For 7 crystals of space group P-3m1, the table lists the elastic constant C44 and band gap as computed with r2SCAN+rVV10. I ran all calculations in the unnamed plane-wave code.

| crystal | C44 (GPa) | band gap (eV) |
|---|---|---|
| VCrTe4 | 0.4 | 0.00 |
| FeH2O2 | 29.3 | 0.80 |
| In2SeS | 9.8 | 1.03 |
| Ga2SeS | 9.7 | 1.71 |
| AlGaCu2O4 | 35.8 | 1.73 |
| ScAlCu2O4 | 27.7 | 2.20 |
| NiH2O2 | 39.4 | 2.64 |

I observe a tendency for the band gap to increase along with the elastic constant C44, with some exceptions. Compare FeH2O2 and Ga2SeS. The elastic constant C44 of FeH2O2 is higher (29.3 GPa against 9.7 GPa), but its band gap is smaller (0.80 eV against 1.71 eV), contrary to the tendency. The band gap ranges from 0.00 eV for VCrTe4 to 2.64 eV for NiH2O2. The 4 crystals that contain oxygen have a mean band gap of 1.84 eV, against 0.91 eV for the rest.